# Point defects in crystals that contain gallium: substitution energy and distance to the site's neighbours

For 11 point defects in crystals that contain gallium, SevenNet 0.13.0 calculations at the SevenNet-l3i5 level give the substitution energy and distance to the site's neighbours shown below.

| crystal | crystal structure | defect | substitution energy (eV) | mean distance to neighbours (Å) |
|---|---|---|---|---|
| Ga2HgS4 | I-4 | Al-doped, cell of 35 atoms | −1.9 | 2.310 |
| Al2Ga4SbAs5 | P3m1 | Te-doped, cell of 36 atoms | 0.2 | 2.724 |
| GaS | – | Te-doped, sheet, cell of 36 atoms | 0.8 | 2.668 |
| Ga2SbAs | Pmm2 | Te-doped, cell of 24 atoms | 0.1 | 2.740 |
| GaCuTe2 | I-42d | Mg-doped, +2% biaxial strain in the (001) plane, cell of 32 atoms | −1.2 | 2.790 |
| GaTeCl | – | Si-doped, sheet, cell of 36 atoms | 0.6 | 2.071 |
| Zn2Al3GaO8 | R-3m | Mg-doped, cell of 28 atoms | −2.5 | 1.975 |
| GaAlP2 | R3m | Se-doped, +4.5% biaxial strain in the (0001) plane, cell of 28 atoms | −0.6 | 2.592 |
| GaTe | NiAs type | Cd-doped, cell of 36 atoms | −0.3 | 3.060 |
| MgGaNi2 | Heusler | Mn-doped, cell of 32 atoms | 0.2 | 2.463 |
| ScGaN2 | R-3m | S-doped, cell of 28 atoms | 0.8 | 2.454 |

The substitution energy does not follow the distance to the site's neighbours in any clear way.

Each defect is neutral, and its energy refers to exchange of atoms with the pure elements.